**Table of mean nearest-neighbour distance and density for crystals of three elements**

The table lists the mean nearest-neighbour distance and density of 10 crystals of three elements, calculated with PBEsol in GPAW. The mean atomic mass follows from the chemical formula alone.

```json
[
  {"crystal": "AgAu2Pt", "structure": "F-43m", "mean atomic mass (u)": 174, "mean nearest-neighbour distance (Å)": 2.7811, "density (g/cm³)": 17.5},
  {"crystal": "PtSiGe", "structure": "I-4m2", "mean atomic mass (u)": 99, "mean nearest-neighbour distance (Å)": 2.5669, "density (g/cm³)": 9.8},
  {"crystal": "Sn2Bi2O7", "structure": "Fd-3m", "mean atomic mass (u)": 70, "mean nearest-neighbour distance (Å)": 2.1307, "density (g/cm³)": 8.5},
  {"crystal": "Al2CuAu", "structure": "P-3m1", "mean atomic mass (u)": 79, "mean nearest-neighbour distance (Å)": 2.5239, "density (g/cm³)": 7.9},
  {"crystal": "TiZn2Co", "structure": "Heusler", "mean atomic mass (u)": 59, "mean nearest-neighbour distance (Å)": 2.5520, "density (g/cm³)": 7.7},
  {"crystal": "AlBiO4", "structure": "P-42_1m", "mean atomic mass (u)": 50, "mean nearest-neighbour distance (Å)": 1.9530, "density (g/cm³)": 7.3},
  {"crystal": "Ge2SnTe3", "structure": "P3m1", "mean atomic mass (u)": 108, "mean nearest-neighbour distance (Å)": 2.9084, "density (g/cm³)": 6.5},
  {"crystal": "NbInC2", "structure": "P6_3mc", "mean atomic mass (u)": 58, "mean nearest-neighbour distance (Å)": 2.0464, "density (g/cm³)": 6.4},
  {"crystal": "CuBiS2", "structure": "R3m", "mean atomic mass (u)": 84, "mean nearest-neighbour distance (Å)": 2.3873, "density (g/cm³)": 6.2},
  {"crystal": "VGaC2", "structure": "R3m", "mean atomic mass (u)": 36, "mean nearest-neighbour distance (Å)": 1.9051, "density (g/cm³)": 5.0}
]
```

The mean nearest-neighbour distance ranges from 1.9051 Å for VGaC2 to 2.9084 Å for Ge2SnTe3. Crystals with a higher mean atomic mass tend to have a larger mean nearest-neighbour distance. An exception appears when CuBiS2 is compared with TiZn2Co. With a mean atomic mass of 84 u against 59 u, CuBiS2 has the higher mean atomic mass, while its mean nearest-neighbour distance (2.3873 Å) is smaller than that of TiZn2Co (2.5520 Å).